The table lists the mean nearest-neighbour distance and surface energy of 12 films with (10-10) faces. I calculated all values with PBEsol in GPAW 26.7.0.

| crystal | crystal structure | film | mean nearest-neighbour distance (Å) | surface energy (J/m²) |
|---|---|---|---|---|
| Zr(10-10) | hcp | 11.0 Å | 3.102 | 1.835 |
| Cd(10-10) | hcp | 7.6 Å | 2.926 | 0.551 |
| KAgBr2(10-10) | P-3m1 | 7.3 Å | 2.882 | 0.128 |
| Al(10-10) | hcp | 7.4 Å | 2.828 | 0.948 |
| PtPb(10-10) | NiAs type | 11.2 Å | 2.756 | 0.772 |
| RhPb(10-10) | P6/mmm | 16.4 Å | 2.743 | 1.228 |
| YGaPt(10-10) | P-62m | 12.6 Å | 2.712 | 1.653 |
| Zn(10-10) | hcp | 9.0 Å | 2.586 | 0.831 |
| CuRu(10-10) | R-3m | 6.0 Å | 2.517 | 2.483 |
| In3Ni2(10-10) | P-3m1 | 3.8 Å | 2.479 | 1.437 |
| Sc2Al3InN6(10-10) | P31m | 4.9 Å | 1.902 | 1.719 |
| GaF3(10-10) | R-3c | 4.3 Å | 1.868 | 0.463 |

Knowing the mean nearest-neighbour distance of a crystal in this set says little about its surface energy. For CuRu(10-10) the surface energy is 2.483 J/m² and for In3Ni2(10-10) it is 1.437 J/m², a clear difference, even though their mean nearest-neighbour distance values, 2.517 Å and 2.479 Å, are nearly the same.